## Overview of the calculated substitution energy, distance to the site's neighbours and change in volume per atom of gallium-doped crystals

The substitution energy, distance to the site's neighbours and change in volume per atom reported here for 9 gallium-doped crystals are calculated values. They were obtained with SevenNet 0.13.0, using SevenNet-0.

```json
[
  {"crystal": "PtSn", "crystal structure": "NiAs type", "defect": "Ga-doped, cell of 32 atoms", "substitution energy (eV)": 0.8, "mean distance to neighbours (Å)": 2.821, "change in volume (%)": 0.86},
  {"crystal": "AlPt", "crystal structure": "P2_13", "defect": "Ga-doped, cell of 32 atoms", "substitution energy (eV)": 1.9, "mean distance to neighbours (Å)": 2.731, "change in volume (%)": 0.74},
  {"crystal": "Fe4CoNi2Pt", "crystal structure": "P4/mmm", "defect": "Ga-doped, cell of 32 atoms", "substitution energy (eV)": -0.6, "mean distance to neighbours (Å)": 2.662, "change in volume (%)": 0.66},
  {"crystal": "SiGe", "crystal structure": "zinc blende", "defect": "Ga-doped, cell of 32 atoms", "substitution energy (eV)": 0.0, "mean distance to neighbours (Å)": 2.438, "change in volume (%)": 0.38},
  {"crystal": "Si2Ge", "crystal structure": "P-3m1", "defect": "Ga-doped, +1% biaxial strain in the (0001) plane, cell of 24 atoms", "substitution energy (eV)": 0.2, "mean distance to neighbours (Å)": 2.420, "change in volume (%)": 0.01},
  {"crystal": "HfNi2Si2", "crystal structure": "I4/mmm", "defect": "Ga-doped, cell of 25 atoms", "substitution energy (eV)": 0.9, "mean distance to neighbours (Å)": 2.353, "change in volume (%)": 0.89},
  {"crystal": "AlAgO2", "crystal structure": "R-3m", "defect": "Ga-doped, cell of 28 atoms", "substitution energy (eV)": 2.9, "mean distance to neighbours (Å)": 2.010, "change in volume (%)": 1.22},
  {"crystal": "Ba2ZrTiO6", "crystal structure": "Amm2", "defect": "Ga-doped, cell of 40 atoms", "substitution energy (eV)": 5.4, "mean distance to neighbours (Å)": 1.936, "change in volume (%)": -0.01},
  {"crystal": "SiO2", "crystal structure": "I-42d", "defect": "Ga-doped, +1% biaxial strain in the (001) plane, cell of 24 atoms", "substitution energy (eV)": 5.2, "mean distance to neighbours (Å)": 1.825, "change in volume (%)": 2.45}
]
```

In general, a larger distance to the site's neighbours is accompanied by a lower substitution energy. Counter to this tendency, the substitution energy of Ga-doped AlPt (1.9 eV) is higher than that of Ga-doped Si2Ge (0.2 eV), even though the distance to the site's neighbours of Ga-doped AlPt is larger (2.731 Å vs 2.420 Å). The mean substitution energy amounts to 4.5 eV for the 3 crystals that contain oxygen and to 0.5 eV for all other crystals in the table.